## Table of films with (110) faces that contain indium with mean nearest-neighbour distance and band gap

What follows is a table of 13 films with (110) faces that contain indium. The mean nearest-neighbour distance and band gap in it were calculated at the LDA level with SIESTA.

| crystal | crystal structure | film | mean nearest-neighbour distance (Å) | band gap (eV) |
|---|---|---|---|---|
| In(110) | bcc | 15.7 Å | 3.186 | 0.00 |
| InSb(110) | zinc blende | 13.7 Å | 2.798 | 0.56 |
| In2SbAs(110) | – | 9 Å, As at the surface | 2.703 | 0.66 |
| Li2InPd(110) | F-43m | 8.9 Å | 2.642 | 0.00 |
| InAs(110) | zinc blende | 8.8 Å | 2.614 | 0.89 |
| InCuTe2(110) | I-42d | 6.5 Å | 2.581 | 0.28 |
| Ga6In4Cu5(110) | – | 10 Å, In at the surface | 2.465 | 0.00 |
| InCuSe2(110) | I-42d | 8.2 Å | 2.413 | 0.73 |
| Zn2GaInNi4(110) | – | 8 Å, In at the surface | 2.408 | 0.00 |
| In2SbN(110) | – | 9 Å, N at the surface | 2.382 | 0.00 |
| ScInN2(110) | P4/mmm | 9.2 Å | 2.201 | 0.20 |
| InN(110) | zinc blende | 5.3 Å | 2.086 | 0.64 |
| Ga3In2N5(110) | – | 8 Å, In at the surface | 2.077 | 0.00 |

In this set, In(110) has the largest mean nearest-neighbour distance, 3.186 Å, and Ga3In2N5(110) the smallest, 2.077 Å. For these crystals, knowing the band gap doesn't tell you much about the mean nearest-neighbour distance.